Calculated band gaps of crystals that contain barium

The following 9 crystals that contain barium were calculated with PBEsol+D3(BJ) in GPAW 26.7.0, and the table gives their band gaps. The calculations were performed on structures previously relaxed with PBEsol. Mean atomic masses in the table are derived from the formulae, not from the calculations.

\begin{tabular}{lrrr}
\hline
crystal & structure & mean atomic mass (u) & band gap (eV) \\
\hline
BaH2 & Pnma & 46 & 2.48 \\
Ba2CuClO2 & R-3m & 68 & 2.33 \\
Ba2AuClO2 & R-3m & 90 & 2.32 \\
BaCaAsI & Pmm2 & 95 & 0.52 \\
Ba4Bi2O & I4/mmm & 140 & 0.47 \\
BaAgBi & P6\_3/mmc & 151 & 0.00 \\
BaTl2 & P6\_3/mmc & 182 & 0.00 \\
Ba2Ag2BiSb & P-6m2 & 137 & 0.00 \\
BaAuBi & P6\_3/mmc & 181 & 0.00 \\
\hline
\end{tabular}

For the 4 crystals in the table that contain bismuth, the band gap averages 0.12 eV. The remaining crystals average 1.53 eV. Crystals with a larger band gap tend to have a lower mean atomic mass, though not in every case. Ba4Bi2O and Ba2Ag2BiSb do not follow this tendency. Ba4Bi2O has the larger band gap (0.47 eV against 0.00 eV), but its mean atomic mass (140 u) is higher than that of Ba2Ag2BiSb (137 u).